## Crystals that contain niobium: bulk modulus and volume per atom

For 8 crystals that contain niobium, the following table gives the bulk modulus and volume per atom as calculated with PET-OMAD-S in UPET 0.3.1.

```
crystal      structure  bulk modulus (GPa)  volume per atom (Å³)
Ti2TaNbN4          R3m                 284                   9.9
Nb2MoSi4Ge2         Cm                 162                  14.6
NbP          NiAs type                 179                  15.6
Ti2NbWO8          P2/m                 231                  10.9
TaNbC             P3m1                 210                  13.7
YNbO4             C2/c                 150                  12.1
TaNb5N6             Cm                 297                  10.4
NbWSi2C4          P3m1                 213                  11.8
```

The bulk modulus and the volume per atom mostly pull in opposite directions here: a higher bulk modulus usually comes with a smaller volume per atom. Not every crystal fits, though. NbP has a higher bulk modulus than YNbO4 (179 GPa against 150 GPa), yet a larger volume per atom (15.6 Å³ against 12.1 Å³). Of all the crystals in the table, TaNb5N6 has the highest bulk modulus at 297 GPa, while YNbO4 has the lowest bulk modulus at 150 GPa.